## Table of electron affinity, ionisation energy and band gap for films with (100) faces

The following table gives calculated electron affinity, ionisation energy and band gap for 9 films with (100) faces. The calculations used revPBE+D3(BJ) as implemented in CP2K. The crystal structures were relaxed beforehand with PBEsol.

| crystal | crystal structure | film | electron affinity (eV) | ionisation energy (eV) | band gap (eV) |
|---|---|---|---|---|---|
| Mg3H2Cl4(100) | I4/mmm | 10.9 Å | 3.3 | 7.581 | 4.268 |
| Ga2O3(100) | C2/m | 11.9 Å | 4.7 | 7.002 | 2.330 |
| Al2O3(100) | C2/m | 22.9 Å | 2.4 | 6.809 | 4.454 |
| La2AlGaO6(100) | I4/m | 10.8 Å | 2.6 | 6.060 | 3.412 |
| Ga2InN3(100) | Cmc2_1 | 5.0 Å | 4.6 | 5.845 | 1.262 |
| AlIn2Cu3O6(100) | C2/m | 21.1 Å | 5.4 | 5.609 | 0.223 |
| ZnGeN2(100) | Pna2_1 | 10.9 Å | 4.3 | 5.372 | 1.109 |
| SiSn(100) | Imm2 | 8.4 Å, H-capped | 3.2 | 4.399 | 1.201 |
| K2HgO2(100) | I4/mmm | 5.8 Å | 2.4 | 2.866 | 0.491 |

Al2O3(100) shows the largest band gap in the table (4.454 eV), while AlIn2Cu3O6(100) shows the smallest band gap (0.223 eV). In most pairs of crystals, the one whose ionisation energy is higher also has the larger band gap. AlIn2Cu3O6(100) has a higher ionisation energy than SiSn(100) (5.609 eV against 4.399 eV), yet its band gap is smaller, at 0.223 eV against 1.201 eV.